Calculations with MACE-MPA-0, run in MACE, supply the volume per atom and density of the 15 crystals of space group C2/m in the table. The formula alone determines the mean atomic mass, so this column is not a calculated result.

| crystal | mean atomic mass (u) | volume per atom (Å³) | density (g/cm³) |
|---|---|---|---|
| AgPS3 | 47.0 | 24.735 | 3.2 |
| Al4Cu | 34.3 | 15.447 | 3.7 |
| YCO | 39.0 | 14.634 | 4.4 |
| Sc5Ga2N7 | 33.0 | 10.962 | 5.0 |
| NaSc2AuO4 | 46.7 | 14.375 | 5.4 |
| Sr2TiSnO6 | 43.8 | 12.920 | 5.6 |
| Sc3AlIn2N6 | 39.6 | 11.535 | 5.7 |
| CuSnO3 | 46.1 | 13.384 | 5.7 |
| ZnGa4CdO8 | 41.8 | 11.303 | 6.1 |
| Zr6C5 | 55.2 | 14.374 | 6.4 |
| ZnGa4Ni | 67.2 | 16.968 | 6.6 |
| Na2IrO3 | 47.7 | 11.846 | 6.7 |
| Nb2As3P | 73.6 | 17.595 | 6.9 |
| TaAl6W | 65.8 | 14.770 | 7.4 |
| Hf6CN5 | 96.1 | 11.737 | 13.6 |

On the whole, the mean atomic mass grows with the density: where the density is higher, the mean atomic mass is mostly higher too. One exception involves Sc3AlIn2N6 and AgPS3. Although Sc3AlIn2N6 has the higher density, with 5.7 g/cm³ against 3.2 g/cm³, its mean atomic mass of 39.6 u is lower than that of AgPS3, 47.0 u. The volume per atom explains why AgPS3 is less dense than Sc3AlIn2N6 although its atoms are heavier: 24.735 Å³ for AgPS3, against 11.535 Å³ for Sc3AlIn2N6. The comparison of ZnGa4CdO8 with NaSc2AuO4 gives a further counterexample. Here ZnGa4CdO8 has the higher density (6.1 g/cm³ against 5.4 g/cm³), and its mean atomic mass nonetheless is lower (41.8 u against 46.7 u). NaSc2AuO4 has heavier atoms than ZnGa4CdO8 and is still the less dense crystal. Each atom occupies 14.375 Å³ on average, compared with 11.303 Å³, and this accounts for the difference. The density ranges from 3.2 g/cm³ for AgPS3 to 13.6 g/cm³ for Hf6CN5.

The calculations say nothing about whether each of these crystals can be made, and some remain purely on paper.